Density of states near the Fermi level and Fermi velocity of crystals of space group F-43m that contain indium

Below, 16 crystals of space group F-43m that contain indium are listed together with their density of states near the Fermi level and Fermi velocity. All values were computed in FLEUR MaX-R8.1 with PBE. All values refer to crystal structures that had been relaxed with PBEsol in an earlier step.

```
crystal   DOS within 0.2 eV of the Fermi level (states/eV per atom)  mean Fermi velocity (×10⁵ m/s)
MgZrInRu                                                       0.70                           3.794
MnInNiIr                                                       0.62                           3.912
MnInNiPt                                                       0.59                           5.403
MnInNiPd                                                       0.57                           5.693
CaLiIn2                                                        0.55                           5.838
InCuPtPb                                                       0.54                           7.662
InCdPtPb                                                       0.51                           9.584
LiMgIn2                                                        0.49                           9.413
Li2InNi                                                        0.46                           6.847
Li2InPd                                                        0.37                           8.897
Zn2InHg                                                        0.35                          16.129
Li2InPt                                                        0.35                           8.829
LiInPtPb                                                       0.33                           8.584
Li2InAg                                                        0.32                          10.417
InCu2Ag                                                        0.27                          12.850
InCu2Au                                                        0.26                          12.847
```

No crystal in the table exceeds the density of states near the Fermi level of MgZrInRu (0.70 states/eV per atom), and none falls below that of InCu2Au (0.26 states/eV per atom). A higher density of states near the Fermi level is, for most entries, accompanied by a lower Fermi velocity. One exception concerns InCdPtPb and LiInPtPb. The density of states near the Fermi level is higher for InCdPtPb (0.51 states/eV per atom) than for LiInPtPb (0.33 states/eV per atom), whereas the Fermi velocity is higher for InCdPtPb (9.584 ×10⁵ m/s) than for LiInPtPb (8.584 ×10⁵ m/s).